**Defect formation energy, density of states near the Fermi level and maximum shift of a host atom of point defects in crystals that contain zinc**

Table of defect formation energy, density of states near the Fermi level and maximum shift of a host atom, calculated with PBE in VASP, covering 6 point defects in crystals that contain zinc.

<table>
<tr><th>crystal</th><th>crystal structure</th><th>defect</th><th>defect formation energy (eV)</th><th>DOS within 0.4 eV of the Fermi level (states/eV per atom)</th><th>max. shift of a host atom (Å)</th></tr>
<tr><td>ZnSnAsP</td><td>R3m</td><td>O interstitial, cell of 29 atoms</td><td>-1.7</td><td>0.1</td><td>0.55</td></tr>
<tr><td>ZnAg3</td><td>Cmmm</td><td>Ag vacancy (next to 10 Ag and 2 Zn), cell of 31 atoms</td><td>0.6</td><td>0.3</td><td>0.06</td></tr>
<tr><td>Zn11Cd</td><td>Pmm2</td><td>O interstitial, cell of 25 atoms</td><td>-1.9</td><td>0.3</td><td>1.41</td></tr>
<tr><td>ZnNi</td><td>P4/mmm</td><td>Zn-on-Ni antisite, cell of 32 atoms</td><td>1.1</td><td>0.4</td><td>0.06</td></tr>
<tr><td>ZnSnN2</td><td>P-6m2</td><td>Sn interstitial, cell of 33 atoms</td><td>4.2</td><td>0.1</td><td>1.88</td></tr>
<tr><td>ZnPd2</td><td>Pnma</td><td>Zn-on-Pd antisite (site 1 of 2), cell of 24 atoms</td><td>1.5</td><td>0.4</td><td>0.15</td></tr>
</table>

In crystals whose maximum shift of a host atom is larger, the density of states near the Fermi level is mostly lower. Against the trend, the Zn-on-Pd antisite in ZnPd2 has a density of states near the Fermi level of 0.4 states/eV per atom, higher than the 0.3 states/eV per atom of the Ag vacancy in ZnAg3, even though its maximum shift of a host atom of 0.15 Å is larger than the 0.06 Å of the Ag vacancy in ZnAg3. Defects are neutral. Energies refer to atoms exchanged with the pure elements.